Overview of crystals of space group Imm2 with calculated maximum zone-centre phonon frequency without LO shift, formation energy and bulk modulus

The values in this table come from PBE calculations in VASP 6.6.1 and cover the maximum zone-centre phonon frequency without LO shift, formation energy and bulk modulus of 9 crystals of space group Imm2.

```
crystal   max. phonon at Γ, no LO shift (cm⁻¹)  formation energy (eV/atom)  bulk modulus (GPa)
Ta2AsP                                   375.2                      -0.731              189.94
Al3AsP2                                  422.5                      -0.579               77.39
B3PN2                                    984.4                      -0.507              259.93
AlGaInP3                                 416.2                      -0.408               72.24
Al3SbAsP                                 393.1                      -0.378               64.43
Ga3SbAsP                                 319.0                      -0.260               56.83
Al3Sb2As                                 332.4                      -0.255               54.34
In3SbAsP                                 271.6                      -0.165               46.72
TaNbTeC                                  458.7                       0.003              149.48
```

Of all entries, B3PN2 reaches the highest bulk modulus (259.93 GPa), while In3SbAsP shows the lowest (46.72 GPa). A higher bulk modulus tends to go with a higher maximum zone-centre phonon frequency without LO shift in this table. Counter to this tendency, the maximum zone-centre phonon frequency without LO shift of Ta2AsP (375.2 cm⁻¹) is lower than that of Al3AsP2 (422.5 cm⁻¹), even though the bulk modulus of Ta2AsP is higher (189.94 GPa vs 77.39 GPa). The 4 crystals that contain antimony have a mean bulk modulus of 55.58 GPa, the others a mean of 149.80 GPa. In the series Al3SbAsP 64.43 GPa, Ga3SbAsP 56.83 GPa, In3SbAsP 46.72 GPa, one element moves down its group from entry to entry, and the bulk modulus decreases every time.